Calculated Fermi velocity, maximum zone-centre phonon frequency without LO shift, density of states near the Fermi level and mean nearest-neighbour distance of crystals of two elements

Listed here are Fermi velocity, maximum zone-centre phonon frequency without LO shift, density of states near the Fermi level and mean nearest-neighbour distance for 7 crystals of two elements. They were obtained from calculations with Quantum ESPRESSO 7.5 at the rVV10 level.

```
crystal,structure,mean Fermi velocity (×10⁵ m/s),"max. phonon at Γ, no LO shift (cm⁻¹)",DOS within 0.2 eV of the Fermi level (states/eV per atom),mean nearest-neighbour distance (Å)
TaGe,zinc blende,3.60,234,0.868,2.5441
ZrN,rock salt,9.80,466,0.350,2.3133
HfN,rock salt,10.40,475,0.321,2.2859
NiSi2,fluorite,6.97,301,0.308,2.3745
ZnAg,CsCl type,13.85,144,0.258,2.7758
ZnCu,CsCl type,12.83,193,0.254,2.5792
ZnAu,CsCl type,14.47,127,0.250,2.7798
```

The highest density of states near the Fermi level in the table belongs to TaGe (0.868 states/eV per atom), the lowest to ZnAu (0.250 states/eV per atom). There is a tendency for the density of states near the Fermi level to be lower in crystals whose Fermi velocity is higher, with some exceptions. ZrN and NiSi2 do not follow this tendency. ZrN has the higher Fermi velocity (9.80 ×10⁵ m/s against 6.97 ×10⁵ m/s), but its density of states near the Fermi level (0.350 states/eV per atom) is higher than that of NiSi2 (0.308 states/eV per atom). Averaged over the 3 crystals that contain zinc, the density of states near the Fermi level is 0.254 states/eV per atom, against 0.462 states/eV per atom for the remaining crystals.